Calculated distance to the site's neighbours and substitution energy of boron-doped crystals

We begin with a table of 13 boron-doped crystals and their distance to the site's neighbours and substitution energy. The values come from calculations with PET-OMat-S, carried out in UPET.

| crystal | crystal structure | defect | mean distance to neighbours (Å) | substitution energy (eV) |
|---|---|---|---|---|
| Si2GeSn | R3m | B-doped, cell of 28 atoms | 2.24 | 0.5 |
| Si3Ge | Cmcm | B-doped, cell of 32 atoms | 2.11 | 0.6 |
| Si15Ge | P3m1 | B-doped, cell of 48 atoms | 2.09 | 0.7 |
| SiGe5 | C222_1 | B-doped, cell of 24 atoms | 2.16 | 0.8 |
| SiGe | P-6m2 | B-doped, cell of 32 atoms | 2.13 | 0.8 |
| C | – | B-doped, sheet, cell of 32 atoms | 1.49 | 0.8 |
| SiGe7 | P3m1 | B-doped, cell of 32 atoms | 2.19 | 1.0 |
| InGaZnO4 | R3m | B-doped, cell of 28 atoms | 1.78 | 1.1 |
| SiGeSn | P3m1 | B-doped, cell of 36 atoms | 2.25 | 1.4 |
| TiC | P6_3/mmc | B-doped, cell of 32 atoms | 2.16 | 1.7 |
| SiC | Imm2 | B-doped, +2.25% biaxial strain in the (110) plane, cell of 32 atoms | 1.96 | 1.8 |
| Si3N4 | P6_3/m | B-doped, cell of 28 atoms | 1.62 | 2.2 |
| LiTaO3 | R3c | B-doped, cell of 40 atoms | 2.18 | 3.7 |

Of all the crystals listed, B-doped LiTaO3 has the highest substitution energy, at 3.7 eV. The lowest substitution energy belongs to B-doped Si2GeSn, at 0.5 eV. In this table the substitution energy and the distance to the site's neighbours show no clear relation to each other. The defect energies are for neutral defects, with atoms taken from or returned to the pure elements.